Using the unnamed code with r2SCAN, we computed the density and volume per atom of 21 elemental crystals. The table summarizes the results.

```json
[
  {"crystal": "B", "structure": "Fd-3m", "density (g/cm³)": 2.32, "volume per atom (Å³)": 7.7},
  {"crystal": "Bi", "structure": "P6_3/mmc", "density (g/cm³)": 11.10, "volume per atom (Å³)": 31.3},
  {"crystal": "Zr", "structure": "I4_1/amd", "density (g/cm³)": 6.48, "volume per atom (Å³)": 23.4},
  {"crystal": "Hf", "structure": "I4/mmm", "density (g/cm³)": 13.16, "volume per atom (Å³)": 22.5},
  {"crystal": "Nb", "structure": "Pm-3m", "density (g/cm³)": 7.75, "volume per atom (Å³)": 19.9},
  {"crystal": "Pb", "structure": "I4/mmm", "density (g/cm³)": 11.02, "volume per atom (Å³)": 31.2},
  {"crystal": "La", "structure": "Pm-3m", "density (g/cm³)": 6.43, "volume per atom (Å³)": 35.9},
  {"crystal": "Fe", "structure": "P6/mmm", "density (g/cm³)": 7.56, "volume per atom (Å³)": 12.3},
  {"crystal": "Bi", "structure": "P3_121", "density (g/cm³)": 10.08, "volume per atom (Å³)": 34.4},
  {"crystal": "C", "structure": "C2", "density (g/cm³)": 3.53, "volume per atom (Å³)": 5.6},
  {"crystal": "Rb", "structure": "hcp", "density (g/cm³)": 1.50, "volume per atom (Å³)": 94.6},
  {"crystal": "Ir", "structure": "bcc", "density (g/cm³)": 21.68, "volume per atom (Å³)": 14.7},
  {"crystal": "Sc", "structure": "P6_3/mmc", "density (g/cm³)": 2.76, "volume per atom (Å³)": 27.0},
  {"crystal": "Cs", "structure": "Pm-3m", "density (g/cm³)": 1.74, "volume per atom (Å³)": 126.9},
  {"crystal": "Sb", "structure": "R-3m", "density (g/cm³)": 6.41, "volume per atom (Å³)": 31.5},
  {"crystal": "In", "structure": "Pm-3n", "density (g/cm³)": 7.04, "volume per atom (Å³)": 27.1},
  {"crystal": "Mo", "structure": "P6_3/mmc", "density (g/cm³)": 10.00, "volume per atom (Å³)": 15.9},
  {"crystal": "Li", "structure": "Pm-3n", "density (g/cm³)": 0.55, "volume per atom (Å³)": 21.0},
  {"crystal": "Si", "structure": "Pm-3n", "density (g/cm³)": 3.30, "volume per atom (Å³)": 14.1},
  {"crystal": "Ni", "structure": "I4/mmm", "density (g/cm³)": 8.46, "volume per atom (Å³)": 11.5},
  {"crystal": "Ca", "structure": "bcc", "density (g/cm³)": 1.54, "volume per atom (Å³)": 43.3}
]
```

The largest volume per atom in the table belongs to Cs (126.9 Å³), the smallest to C (5.6 Å³). For these crystals, knowing the density says little about the volume per atom. Dividing the mean atomic mass by the volume per atom gives the density. For mass in u and volume in Å³, a factor of 1.6605 converts the result to g/cm³.